# Calculated shear modulus, volume per atom, minimum optical phonon frequency and maximum zone-centre phonon frequency without LO shift of crystals of space group C2

The table below lists the shear modulus, volume per atom, minimum optical phonon frequency and maximum zone-centre phonon frequency without LO shift of 12 crystals of space group C2, calculated with rigid-ion Morse in LAMMPS.

```
crystal	shear modulus (GPa)	volume per atom (Å³)	min. optical phonon at Γ (cm⁻¹)	max. phonon at Γ, no LO shift (cm⁻¹)
ZrSi2GeO8	12	16.1	75	1051.20
Si2SnO6	14	14.8	101	1009.09
Si3SnO8	22	14.8	87	1057.08
Si3GeO8	32	14.5	88	1082.61
ZrTiGe4O12	60	13.5	109	1035.51
CaZn2O3	21	13.5	102	611.09
SiSn3O8	62	12.4	73	843.81
MgZn5O6	37	11.7	132	630.51
ZnSi2SnO7	80	11.5	35	1003.67
Zr6TiGeO16	111	11.4	72	911.74
Zr6SiGeO16	116	11.2	94	932.33
ZnSi2GeO7	81	10.4	56	978.06
```

The highest shear modulus in the table belongs to Zr6SiGeO16 (116 GPa), the lowest to ZrSi2GeO8 (12 GPa). A crystal with a higher shear modulus usually has a smaller volume per atom, with some exceptions. The trend does not hold for Si3GeO8 and CaZn2O3. Although the shear modulus of Si3GeO8 is higher, at 32 GPa compared with 21 GPa, its volume per atom is larger: 14.5 Å³ against 13.5 Å³.

Calculations of this kind do not show whether all of these crystals can be made, and some of them exist only on paper.